## Computed band gaps for a set of crystals that contain oxygen

For 11 crystals that contain oxygen, the band gaps were calculated with TPSS, using VASP. The table collects the results. The structures used here come from an earlier relaxation with PBEsol. Unlike the other columns, the mean atomic mass comes from the chemical formula, not from the calculations.

| crystal | band gap (eV) | mean atomic mass (u) |
|---|---|---|
| CoRuBi2O6 (C2/m) | 0.0 | 67.4 |
| Sr2LaNbO6 (Pmm2) | 2.6 | 50.3 |
| ZrO2 (Pca2_1) | 4.1 | 41.1 |
| CsGaTeO (Pmm2) | 0.0 | 86.6 |
| Sr3LiRuO6 (R-3c) | 0.6 | 42.4 |
| ZrTiO4 (P2_1) | 2.7 | 33.8 |
| CePO4 (P6_222) | 0.0 | 39.2 |
| TiO2 (P3_221) | 3.5 | 26.6 |
| ZrTiPb2O6 (I4mm) | 2.3 | 64.9 |
| TiIrO4 (Cmmm) | 0.0 | 50.7 |
| Mg2SiO4 (Pnma) | 4.9 | 20.1 |

Crystals with a higher mean atomic mass mostly have a smaller band gap. Compare ZrTiPb2O6 with CePO4: a higher mean atomic mass for ZrTiPb2O6 (64.9 u against 39.2 u) comes with a larger band gap (2.3 eV against 0.0 eV).

Whether every crystal here can actually be made is not answered by these calculations. Some are known only on paper.